All 16 films that contain indium in the table were calculated in VASP 6.6.1 with PBE, and the surface energy and band gap given are the resulting values.

```
crystal            crystal structure    film  surface energy (J/m²)  band gap (eV)
InTe(001)                  rock salt   6.3 Å                   0.10           0.00
Ta4InTe4Se4(001)               F-43m  11.2 Å                   0.18           0.00
InSn(010)                       C2/m   5.7 Å                   0.29           0.00
In3Cd(0001)                 P6_3/mmc   8.1 Å                   0.29           0.00
AlInCu2O4(10-10)               P-3m1   8.1 Å                   0.47           0.39
InPd2Sb(100)                    Pmma   5.3 Å                   0.51           0.00
Al2Ga2InAs5(010)                  Cm   8.2 Å                   0.57           1.16
InCuAgPd(11-20)                 P3m1   7.6 Å                   0.63           0.00
InNiAuSn(11-20)                 P3m1   8.4 Å                   0.83           0.00
ScInN2(110)                   P4/mmm  11.5 Å                   0.86           0.00
Al5In(010)                      C2/m  13.6 Å                   0.88           0.00
In3Ag2Au3Pd4(010)               Imm2  18.9 Å                   0.92           0.00
In2Ni3Sb2(010)                    Cm  10.2 Å                   0.92           0.00
YScAlInN4(010)                    Cm   5.3 Å                   1.23           0.79
ScAl2InN4(11-20)                R-3m   6.2 Å                   1.90           0.16
Sc5InN6(100)                    C2/m   4.8 Å                   2.90           0.00
```

Knowing the surface energy of a crystal in this table tells one little about its band gap. The surface energy ranges from 0.10 J/m² for InTe(001) up to 2.90 J/m² for Sc5InN6(100). Taking only the 4 crystals that contain nitrogen, the mean surface energy is 1.72 J/m². For the others it is 0.55 J/m².